The 10 crystals that contain cadmium considered here were each calculated with SevenNet-l3i5, using SevenNet, and their elastic constant C12, elastic constant C11, maximum zone-centre phonon frequency without LO shift and shear modulus are collected in the table. It should be kept in mind that such calculations do not show whether every one of these crystals can be synthesised. Some are known only on paper.

```
crystal             C12 (GPa)  C11 (GPa)  max. phonon at Γ, no LO shift (cm⁻¹)  shear modulus (GPa)
Cd3Sb2 (Pn-3m)           29.7         39                                   126                    7
Mn2Cd2Te3Se (P3m1)       40.7         65                                   165                   10
LiDy4Cd2Re (R-3m)        58.1         71                                   254                   12
CdPbSeS (P4/mmm)         52.1         88                                   158                   26
Ba2CdHgO4 (P4/mmm)       35.9        106                                   576                   15
YCd4BiO4 (P4/mmm)        65.8        111                                   407                   18
CdCuO2 (R3m)             95.0        133                                   447                   15
Zn2In2CdO6 (R3m)        121.9        186                                   615                   36
Mn2ZnCdO4 (P4/mmm)      131.7        200                                   466                   45
SrHf2CdO6 (Fm-3m)        82.8        334                                   864                   82
```

In the majority of cases, the crystals of higher elastic constant C12 are also those of higher elastic constant C11. LiDy4Cd2Re and Ba2CdHgO4 go against this tendency. LiDy4Cd2Re has the higher elastic constant C12 of the two (58.1 GPa against 35.9 GPa). Yet its elastic constant C11 is lower: 71 GPa against 106 GPa. With an elastic constant C12 of 131.7 GPa, Mn2ZnCdO4 stands at the top of the set. Cd3Sb2 stands at the bottom, with 29.7 GPa.